Elemental crystals: Poisson's ratio, elastic constant C12, transverse speed of sound and longitudinal speed of sound

The table below lists the Poisson's ratio, elastic constant C12, transverse speed of sound and longitudinal speed of sound of 13 elemental crystals, as calculated with MACE-MPA-0 in MACE.

```
crystal  structure  Poisson's ratio  C12 (GPa)  transverse speed of sound (km/s)  longitudinal speed of sound (km/s)
Ni             fcc            0.308        179                               3.3                                 6.2
Ni             hcp            0.319        167                               3.1                                 5.9
Sc             hcp            0.210         13                               3.0                                 5.0
Fe             fcc            0.073         38                               2.9                                 4.3
Mg             fcc            0.315         29                               2.9                                 5.5
Ge         diamond            0.258         54                               2.9                                 5.0
Cu             hcp            0.341        118                               2.3                                 4.7
Y              fcc            0.279         34                               2.2                                 3.9
Ca             fcc            0.323         15                               2.0                                 4.0
Pd             fcc            0.352        125                               2.0                                 4.2
Sn        P6_3/mmc            0.320         31                               1.7                                 3.3
Hf             fcc            0.373         99                               1.5                                 3.4
Sn         diamond            0.365         30                               1.4                                 3.0
```

A higher transverse speed of sound is, for the most part, accompanied by a lower Poisson's ratio. Ni (fcc) departs from this tendency. Its transverse speed of sound is higher than that of Fe (3.3 km/s against 2.9 km/s), yet its Poisson's ratio is higher (0.308 against 0.073).

Another such case is that of Ni (hcp) and Ge. The transverse speed of sound of Ni (hcp), 3.1 km/s, is higher than that of Ge, 2.9 km/s, whereas the Poisson's ratio of Ni (hcp) (0.319) is higher than that of Ge (0.258). Within this set, the highest Poisson's ratio belongs to Hf (0.373), while the lowest Poisson's ratio is found for Fe (0.073).